Table of Fermi velocity and formation energy for crystals of space group Imm2

The following table summarises Fermi velocity and formation energy for 10 crystals of space group Imm2. The values were computed in GPAW 26.7.0 at the PBE level. The column of mean atomic mass is derived from the chemical formula alone.

```
crystal  mean Fermi velocity (×10⁵ m/s)  mean atomic mass (u)  formation energy (eV/atom)
MnFePt                             3.43                101.95                     -0.0474
NbWC2                              3.30                 75.19                     -0.2110
TaWC2                              3.25                 97.20                     -0.2245
VNiPd                              3.26                 72.02                     -0.2334
VNiPt                              3.46                101.57                     -0.4294
Nb2CS                              3.03                 57.47                     -0.7068
NbVAsP                             2.53                 62.44                     -0.7112
Ti2CN                              2.56                 30.44                     -0.7726
TaNbP2                             3.39                 83.95                     -0.9982
TiNbP2                             1.99                 50.68                     -1.0259
```

Values of the formation energy range from -1.0259 eV/atom for TiNbP2 to -0.0474 eV/atom for MnFePt. A general tendency is seen: as the formation energy becomes higher, the mean atomic mass mostly becomes higher too. An exception is seen for NbWC2 and VNiPt: NbWC2 has the higher formation energy of the two (-0.2110 eV/atom against -0.4294 eV/atom), yet its mean atomic mass is lower (75.19 u against 101.57 u). A mean formation energy of -0.9118 eV/atom is obtained for the 3 crystals that contain phosphorus, compared with -0.3750 eV/atom for the rest.